Formation energy and density of states near the Fermi level for a set of crystals of space group P3m1 that contain carbon

Listed are 12 crystals of space group P3m1 that contain carbon and their formation energy and density of states near the Fermi level. The calculations used PBE and were carried out in CP2K. The mean atomic mass is taken from the formula of each crystal. It is not a result of the calculations.

| crystal | formation energy (eV/atom) | mean atomic mass (u) | DOS within 0.2 eV of the Fermi level (states/eV per atom) |
|---|---|---|---|
| TaSnPbC | 0.759 | 129.7 | 0.625 |
| HfTaC | -0.683 | 123.8 | 0.954 |
| Hf5TaC4 | -0.758 | 112.1 | 0.502 |
| TaWSiC | -0.158 | 101.2 | 0.616 |
| TaWC2 | 0.200 | 97.2 | 0.578 |
| TiSnPbC | 0.525 | 96.4 | 0.615 |
| TaWMoC3 | -0.161 | 82.8 | 0.440 |
| TaMoCN | -0.493 | 75.7 | 0.278 |
| SiSn2C | 0.756 | 69.4 | 0.120 |
| Zr5TaC4 | -0.691 | 68.5 | 0.531 |
| TaSi2SnC2 | 0.243 | 63.3 | 0.542 |
| Ga2CO | -0.437 | 41.9 | 0.128 |

At one end of the density of states near the Fermi level column stands HfTaC with 0.954 states/eV per atom. At the other end stands SiSn2C with 0.120 states/eV per atom. As a rule here, the mean atomic mass is higher in crystals whose density of states near the Fermi level is higher. Not every crystal fits. TiSnPbC has the higher density of states near the Fermi level (0.615 states/eV per atom, against 0.502 states/eV per atom for Hf5TaC4) but the lower mean atomic mass (96.4 u, against 112.1 u). Splitting the table helps here. The 9 crystals that contain tantalum have a mean density of states near the Fermi level of 0.563 states/eV per atom, the others one of 0.288 states/eV per atom.